Table of density and formation energy for crystals that contain germanium

Calculated density and formation energy are given below for 17 crystals that contain germanium. All values were obtained with SevenNet-0 using SevenNet.

| crystal | structure | density (g/cm³) | formation energy (eV/atom) |
|---|---|---|---|
| Ni3Si2Ge | Pm | 6.88 | -0.367 |
| FeCu2GeS4 | I-42m | 4.25 | -0.346 |
| GeC | R-3m | 5.57 | 0.571 |
| Ba2Si3Ge | C222_1 | 4.42 | -0.435 |
| SiGe5N8 | R-3m | 6.00 | -0.158 |
| Ge3As4 | P6_3 | 4.40 | 0.129 |
| Pt2Ru2Si3Ge | Pm | 10.49 | -0.617 |
| Si2GeSn | Cm | 4.21 | 0.071 |
| ZrGe3O8 | P2/m | 5.71 | -2.030 |
| SiGe6Sn | P3m1 | 4.90 | 0.026 |
| Cu2GeTe3 | Imm2 | 5.85 | -0.130 |
| GeSn3O8 | Cmmm | 6.50 | -1.659 |
| TiGeO4 | Cmmm | 4.98 | -2.359 |
| Sr2GeTe3 | P-3m1 | 5.14 | -1.155 |
| MgZn2GeO4 | P-42m | 4.49 | -1.525 |
| Ti2GeO6 | C2 | 2.65 | -2.594 |
| PtIrSiGe | Pmn2_1 | 12.96 | -0.589 |

The density ranges from 2.65 g/cm³ for Ti2GeO6 to 12.96 g/cm³ for PtIrSiGe. No clear trend links the formation energy to the density among these crystals. The 7 crystals that contain silicon have a mean density of 7.12 g/cm³. For the remainder the mean is 4.95 g/cm³.